**Calculated volume per atom, minimum optical phonon frequency and maximum zone-centre phonon frequency without LO shift for crystals that contain gallium**

Using CP2K and LDA, the volume per atom, minimum optical phonon frequency and maximum zone-centre phonon frequency without LO shift were calculated for 11 crystals that contain gallium, as listed in the table below.

| crystal | structure | volume per atom (Å³) | min. optical phonon at Γ (cm⁻¹) | max. phonon at Γ, no LO shift (cm⁻¹) |
|---|---|---|---|---|
| GaIn2SbAs2 | P3m1 | 27.79 | 33 | 246.32 |
| GaIn3Se4 | I-42m | 24.79 | -38 | 255.37 |
| Al3GaSbAs3 | R3m | 23.75 | 45 | 378.61 |
| AlGa3Sb4 | P-4m2 | 27.93 | 47 | 337.97 |
| ScGaIn2O6 | R3 | 11.45 | 146 | 636.56 |
| GaIn3Se4 | P3m1 | 27.22 | 15 | 265.67 |
| AlGaIn2Sb4 | R3m | 30.88 | 30 | 317.42 |
| GaInO3 | P6_3/mmc | 11.39 | 87 | 672.82 |
| GaAl3N4 | P-43m | 10.42 | 246 | 716.45 |
| GaIn2Sb2P | I-4m2 | 28.68 | 44 | 295.12 |
| Ga2PN | P3m1 | 15.26 | 89 | 578.95 |

Crystals with a larger volume per atom mostly have a lower maximum zone-centre phonon frequency without LO shift. AlGa3Sb4 and GaIn3Se4 (I-42m) go against this: AlGa3Sb4 has a volume per atom of 27.93 Å³ and GaIn3Se4 (I-42m) one of 24.79 Å³, but the maximum zone-centre phonon frequency without LO shift is 337.97 cm⁻¹ for AlGa3Sb4 and 255.37 cm⁻¹ for GaIn3Se4 (I-42m), so that of AlGa3Sb4 is higher. AlGaIn2Sb4 and GaIn2SbAs2 are a further exception. AlGaIn2Sb4 has the larger volume per atom (30.88 Å³ against 27.79 Å³), yet its maximum zone-centre phonon frequency without LO shift is higher (317.42 cm⁻¹ against 246.32 cm⁻¹). AlGaIn2Sb4 has the largest volume per atom in the table, at 30.88 Å³, and GaAl3N4 the smallest, at 10.42 Å³.

Imaginary phonon frequencies are shown in the table as negative numbers. Such a frequency means this form of the structure is not stable. Calculations of this kind do not show whether all of these crystals can actually be made, and some of them exist only on paper.